Maximum zone-centre phonon frequency without LO shift, shear modulus, bulk modulus and Poisson's ratio, computed for crystals that contain bismuth

We calculated maximum zone-centre phonon frequency without LO shift, shear modulus, bulk modulus and Poisson's ratio for 12 crystals that contain bismuth with SevenNet-0, using SevenNet 0.13.0, and put the results in the table below.

```
crystal,structure,"max. phonon at Γ, no LO shift (cm⁻¹)",shear modulus (GPa),bulk modulus (GPa),Poisson's ratio
Sr3Bi4,Fdd2,87.67,6.8,23.7,0.3688
SrCaBi,I4/mmm,149.09,9.6,24.0,0.3238
AlIn3Bi2P2,P1,386.76,12.0,40.2,0.3643
Bi4PIO4,C2/m,416.70,28.8,51.5,0.2640
VMnBi2,P-3m1,206.48,20.3,55.7,0.3373
CoSnBi2O6,R3,594.35,28.6,83.3,0.3457
FeRuBi2O6,R3,507.62,27.1,84.5,0.3551
HfPtBi,I4mm,137.48,22.2,92.6,0.3889
Sr2ScBiO6,P4/mmm,642.41,52.4,116.1,0.3038
Sc2RuBiO6,R3,545.92,37.8,131.0,0.3685
Sc2TiBiO6,R3,549.61,46.3,131.1,0.3420
Al3BiO6,R3,730.12,83.9,159.3,0.2760
```

There's a general trend here: the higher the shear modulus, the higher the maximum zone-centre phonon frequency without LO shift, more or less. HfPtBi and AlIn3Bi2P2 don't follow the trend. The shear modulus of HfPtBi is 22.2 GPa, that of AlIn3Bi2P2 12.0 GPa, yet HfPtBi has the lower maximum zone-centre phonon frequency without LO shift: 137.48 cm⁻¹ against 386.76 cm⁻¹. The highest maximum zone-centre phonon frequency without LO shift in the table belongs to Al3BiO6, at 730.12 cm⁻¹, and the lowest to Sr3Bi4, at 87.67 cm⁻¹. If you split off the 7 crystals that contain oxygen, their average maximum zone-centre phonon frequency without LO shift is 569.53 cm⁻¹, compared with 193.50 cm⁻¹ for the others.